### Lattice parameter b and lattice parameter a of crystals of space group Ibam

The table below lists the lattice parameter b and lattice parameter a of 7 crystals of space group Ibam, all calculated with PBE+D3(BJ) in CP2K 2026.2.

| crystal | b (Å) | a (Å) |
|---|---|---|
| GeSe2 | 9.3084 | 5.95 |
| Sr2TeCl2 | 10.5810 | 8.07 |
| Sr2SeCl2 | 10.7439 | 7.85 |
| Sr2SCl2 | 10.8877 | 7.70 |
| Ca2ZnBi2 | 13.1857 | 6.77 |
| Sr2ZnBi2 | 13.7894 | 7.02 |
| Ba2ZnBi2 | 14.4268 | 7.34 |

The lattice parameter b ranges from 9.3084 Å for GeSe2 to 14.4268 Å for Ba2ZnBi2. If the crystals are sorted by lattice parameter a, their lattice parameter b shows no clear pattern. Only one element differs between the members of the series Sr2SCl2 10.8877 Å, Sr2SeCl2 10.7439 Å, Sr2TeCl2 10.5810 Å, moving down a group, and the lattice parameter b decreases throughout. The mean lattice parameter b is 13.8006 Å for the 3 crystals that contain zinc and 10.3803 Å for all other crystals in the table.